For 10 vanadium-doped crystals, substitution energy, distance to the site's neighbours and gap between filled and empty levels were calculated with r2SCAN, using the unnamed plane-wave code. The results are tabulated below.

```
crystal	crystal structure	defect	substitution energy (eV)	mean distance to neighbours (Å)	gap between filled and empty levels (eV)
Ta2O5	Cmmm	V-doped, cell of 28 atoms	2.6	1.92	2.00
Ta3N5	Cmcm	V-doped, cell of 48 atoms	1.6	2.06	1.37
NbBr2O	–	V-doped, sheet, cell of 32 atoms	0.9	1.84	1.11
Ge2SnO6	C2/c	V-doped, cell of 36 atoms	-2.1	1.96	0.87
GeO2	P3_121	V-doped, cell of 27 atoms	-1.9	1.78	0.75
HgTe	P3_221	V-doped, cell of 24 atoms	-0.2	2.79	0.65
SrTiO3	I4/mcm	V-doped, cell of 40 atoms	5.2	2.71	0.17
CuSbS2	Pnma	V-doped, cell of 32 atoms	0.2	2.35	0.00
Mo3Te4	R-3	V-doped, cell of 28 atoms	0.0	2.74	0.00
TaAs	I4_1md	V-doped, cell of 36 atoms	0.4	2.56	0.00
```

Within these crystals, substitution energy says little about gap between filled and empty levels. V-doped SrTiO3 has the highest substitution energy, 5.2 eV. V-doped Ge2SnO6 has the lowest, -2.1 eV.

Neutral defects only. Each energy assumes atoms are exchanged with the pure elements.